Calculated density of states near the Fermi level, surface energy and work function for films that contain titanium

The table gives calculated density of states near the Fermi level, surface energy and work function for 7 films that contain titanium. The calculations were done in GPAW 26.7.0 at the PBE level.

<table>
<tr><th>crystal</th><th>crystal structure</th><th>film</th><th>DOS within 0.2 eV of the Fermi level (states/eV per atom)</th><th>surface energy (J/m²)</th><th>work function (eV)</th></tr>
<tr><td>TiTa3(110)</td><td>Fm-3m</td><td>9.3 Å</td><td>1.6</td><td>2.17</td><td>4.666</td></tr>
<tr><td>Ti2NbN3(010)</td><td>Immm</td><td>6.5 Å</td><td>0.4</td><td>1.25</td><td>2.872</td></tr>
<tr><td>TiAl6W(010)</td><td>C2/m</td><td>5.7 Å</td><td>0.6</td><td>1.83</td><td>4.384</td></tr>
<tr><td>TiC(110)</td><td>rock salt</td><td>6.1 Å</td><td>0.2</td><td>3.49</td><td>3.653</td></tr>
<tr><td>TiAl4Mo(100)</td><td>P2/m</td><td>6.1 Å</td><td>0.6</td><td>1.65</td><td>4.171</td></tr>
<tr><td>TiMo5(101)</td><td>P4/mmm</td><td>6.0 Å</td><td>1.2</td><td>3.09</td><td>3.818</td></tr>
<tr><td>TiNbGe4(010)</td><td>Amm2</td><td>3.7 Å</td><td>0.7</td><td>1.42</td><td>4.512</td></tr>
</table>

Crystals with a larger work function mostly also have a higher density of states near the Fermi level. One case that goes against this is TiAl6W(010) compared with TiMo5(101). With a work function of 4.384 eV against 3.818 eV, TiAl6W(010) has the larger work function, but its density of states near the Fermi level of 0.6 states/eV per atom is lower than the 1.2 states/eV per atom of TiMo5(101). The highest density of states near the Fermi level we found belongs to TiTa3(110), at 1.6 states/eV per atom. The lowest belongs to TiC(110), at 0.2 states/eV per atom.